This table contains calculated values of refractive index, lattice thermal conductivity at 300 K and Young's modulus for 8 crystals with the antifluorite structure. The calculations used PBEsol and were carried out in Quantum ESPRESSO.

| crystal | long-wavelength refractive index | lattice thermal conductivity at 300 K (W/(m K)) | Young's modulus (GPa) |
|---|---|---|---|
| Na2Se | 2.00 | 4.2 | 38 |
| K2Se | 1.83 | 2.9 | 23 |
| Li2S | 1.99 | 13.3 | 80 |
| Li2Se | 2.10 | 11.0 | 65 |
| Be2C | 2.64 | 112.1 | 517 |
| Li2Te | 2.26 | 8.5 | 46 |
| Li2O | 1.71 | 19.8 | 166 |
| Na2O | 1.80 | 8.0 | 78 |

Of all entries, Be2C has the highest refractive index, 2.64, and Li2O the lowest, 1.71. No clear relation between refractive index and lattice thermal conductivity at 300 K is seen in this table. The refractive index rises step by step along Li2O 1.71, Li2S 1.99, Li2Se 2.10, Li2Te 2.26, where only one element changes, each time to the element below it in the same group.